Recorded below are the minimum direct gap and effective electron mass of 7 sheets that contain selenium. Every value was calculated with PBEsol+D3(BJ) using GPAW. Geometries were taken from a prior relaxation with r2SCAN+D3(BJ).

```
crystal	form	minimum direct gap (eV)	electron mass (mₑ)
GeAsSe	3 layers	1.757	0.478
SiSeS	single layer	1.497	0.256
GaSe	3 layers	1.329	0.130
Bi2Se3	single layer	1.263	0.108
InSe	2 layers	1.067	0.148
SnSe2	4 layers	0.921	0.308
GaSb3Te2SeS3	single layer	0.642	0.304
```

Ordering the crystals by minimum direct gap does not bring the effective electron mass into any recognisable order. The largest minimum direct gap belongs to GeAsSe (1.757 eV) and the smallest to GaSb3Te2SeS3 (0.642 eV).